For 6 crystals of space group P-6m2 that contain nitrogen, lattice parameter a, minimum direct gap and density were computed at the r2SCAN+rVV10 level with the unnamed plane-wave code, as listed below. Mean atomic mass comes from the formula, not from the calculations.

| crystal | a (Å) | minimum direct gap (eV) | mean atomic mass (u) | density (g/cm³) |
|---|---|---|---|---|
| BN | 2.500 | 5.1 | 12 | 2.340 |
| AlN | 3.128 | 2.4 | 20 | 2.872 |
| ScAlN2 | 3.519 | 2.3 | 25 | 3.564 |
| Sc5AlN6 | 3.659 | 1.8 | 28 | 3.637 |
| Ga2NCl | 3.228 | 0.7 | 47 | 3.936 |
| GaN | 3.196 | 2.1 | 42 | 5.290 |

The lattice parameter a ranges from 2.500 Å for BN to 3.659 Å for Sc5AlN6. The lattice parameter a and the minimum direct gap tend to move in opposite directions across the table. ScAlN2 and Ga2NCl go against this: ScAlN2 has the larger lattice parameter a (3.519 Å against 3.228 Å), yet its minimum direct gap is larger, 2.3 eV against 0.7 eV. BN 2.500 Å, AlN 3.128 Å, GaN 3.196 Å. The lattice parameter a increases at every step down the group.